This table reports calculated effective hole mass, maximum zone-centre phonon frequency without LO shift and lattice parameter a for 14 crystals of space group P3m1. All values come from PBEsol+D3 calculations performed in SIESTA.

| crystal | hole mass (mₑ) | max. phonon at Γ, no LO shift (cm⁻¹) | a (Å) |
|---|---|---|---|
| Al2CS | 0.522 | 736 | 3.431 |
| Al4Se3S | 0.411 | 483 | 3.680 |
| Ga2In2Se3S | 0.140 | 302 | 3.841 |
| Zn4TeS3 | 0.282 | 366 | 3.871 |
| GaInP2 | 0.190 | 363 | 3.982 |
| Al3SbAsP | 0.249 | 426 | 4.076 |
| Al2SbP | 0.265 | 423 | 4.092 |
| MgZnSe2 | 0.355 | 308 | 4.093 |
| ZnCdSe2 | 0.243 | 232 | 4.124 |
| Mg4TeS3 | 0.459 | 396 | 4.141 |
| Zn2TeSe | 0.224 | 235 | 4.142 |
| MgCd3Se2S2 | 0.322 | 367 | 4.146 |
| Al2SbAs | 0.233 | 363 | 4.174 |
| Zn3Te2Se | 0.193 | 240 | 4.200 |

On the whole, a larger effective hole mass is accompanied by a higher maximum zone-centre phonon frequency without LO shift. One departure from the trend concerns MgZnSe2 and Al3SbAsP. With 0.355 mₑ against 0.249 mₑ, MgZnSe2 has the larger effective hole mass, but its maximum zone-centre phonon frequency without LO shift (308 cm⁻¹) is lower than that of Al3SbAsP (426 cm⁻¹). The 5 crystals that contain aluminium have a mean maximum zone-centre phonon frequency without LO shift of 486 cm⁻¹, compared with 312 cm⁻¹ for the remaining ones.